**Density, lattice parameter c and longitudinal speed of sound of crystals with the wurtzite structure, a worked exercise**

We begin with a table of 9 crystals with the wurtzite structure, giving the density, lattice parameter c and longitudinal speed of sound of each as calculated with LDA in the program SIESTA 5.4.2.

| crystal | density (g/cm³) | c (Å) | longitudinal speed of sound (km/s) |
|---|---|---|---|
| BP | 3.01 | 5.27 | 11.4 |
| AlN | 3.33 | 4.95 | 10.5 |
| NbN | 6.98 | 5.97 | 6.7 |
| ZnO | 5.99 | 5.15 | 6.0 |
| InN | 6.98 | 5.70 | 5.4 |
| MgSe | 3.32 | 6.75 | 4.6 |
| CdSe | 5.79 | 6.96 | 3.7 |
| CdTe | 5.95 | 7.46 | 3.3 |
| AgI | 5.96 | 7.40 | 2.8 |

The density does not follow the longitudinal speed of sound in any obvious way here.